## Densities in crystals that contain aluminium

This table covers 7 crystals that contain aluminium. Its columns hold the densities, which we obtain from PBEsol+D3(BJ) calculations in GPAW 26.7.0. The mean atomic mass does not come from the calculations. It follows from the formula.

| crystal | structure | density (g/cm³) | mean atomic mass (u) |
|---|---|---|---|
| Al2Pt | antifluorite | 8.3 | 83.0 |
| AlRu | CsCl type | 8.3 | 64.0 |
| AlNi | CsCl type | 6.2 | 42.8 |
| AlCu | CsCl type | 6.0 | 45.3 |
| Ti3Al | Fm-3m | 4.6 | 42.6 |
| TiAl3 | Cu3Au type | 3.6 | 32.2 |
| TiAl3 | Pmm2 | 3.5 | 32.2 |

The mean atomic mass and the density mostly go up together in this table. Compare AlCu and AlNi. The mean atomic mass of AlCu is higher, 45.3 u against 42.8 u, but its density is lower: 6.0 g/cm³ against 6.2 g/cm³. Although the atoms of AlCu are heavier than those of AlNi, they occupy more space: 12.49 Å³ per atom compared with 11.43 Å³. Density is mean atomic mass over volume per atom, so this difference in volume makes AlCu the less dense crystal.